## Crystals that contain sulfur and their minimum direct gaps

Below you'll find the minimum direct gaps of 9 crystals that contain sulfur. Everything was calculated in VASP at the PBE+D4 level. The atomic positions and cells were relaxed with PBEsol first. Just to be clear, the mean atomic mass comes from the formula, not from the calculations. Calculations like these don't tell us whether all of these crystals can actually be made. Some of them exist only on paper.

```
crystal         minimum direct gap (eV)  mean atomic mass (u)
Na6HS2Cl (C2)                     2.752                    24
Na2S (Pnma)                       2.249                    26
K6HS2Cl (C2)                      2.268                    34
ZnS (P6_3mc)                      2.274                    49
ZnS (wurtzite)                    2.304                    49
MgCd3S4 (Cmmm)                    0.251                    61
MgCdSeS (R3m)                     1.734                    62
CsCu3S2 (C2/m)                    0.740                    65
Cd4TeSe2S (Pm)                    0.470                    96
```

Minimum direct gap and mean atomic mass mostly pull in opposite directions in this table. One exception is ZnS (wurtzite) against Na2S: ZnS (wurtzite) has the larger minimum direct gap (2.304 eV versus 2.249 eV), but its mean atomic mass is higher, 49 u versus 26 u. If you split off the 3 crystals that contain cadmium, their average minimum direct gap is 0.818 eV, compared with 2.098 eV for the others.